### Calculated volume per atom, density and formation energy of crystals that contain iron

Calculated values (PET-OMat-S, UPET) of the volume per atom, density and formation energy for 9 crystals that contain iron follow.

\begin{tabular}{lrrrr}
\hline
crystal & structure & volume per atom (Å³) & density (g/cm³) & formation energy (eV/atom) \\
\hline
FeNiPdRh & Pmmm & 13.231 & 10.16 & -0.03 \\
FeCoNiPd & R3m & 12.355 & 9.40 & 0.05 \\
FeCo2Pt & P-6m2 & 12.541 & 12.21 & 0.02 \\
Fe2CoNi & I4/mmm & 11.325 & 8.41 & -0.01 \\
GaFeMo & I4mm & 13.410 & 9.14 & -0.07 \\
MnFe4Co2Pt & P4/mmm & 12.166 & 10.09 & 0.00 \\
FePt3 & Cmmm & 14.897 & 17.87 & -0.16 \\
CrFeNiCu & P4mm & 11.363 & 8.41 & 0.13 \\
Fe3Co & P4/mmm & 11.498 & 8.18 & -0.04 \\
\hline
\end{tabular}

The tendency is clear but not strict: a higher density usually means a larger volume per atom. The tendency fails for FeCo2Pt and GaFeMo. Although FeCo2Pt has the higher density (12.21 g/cm³ against 9.14 g/cm³), its volume per atom is smaller (12.541 Å³ against 13.410 Å³). To get the density in g/cm³, divide the mean atomic mass (in u) by the volume per atom (in Å³) and multiply by 1.6605. The 5 crystals that contain cobalt have a mean volume per atom of 11.977 Å³, the others one of 13.225 Å³.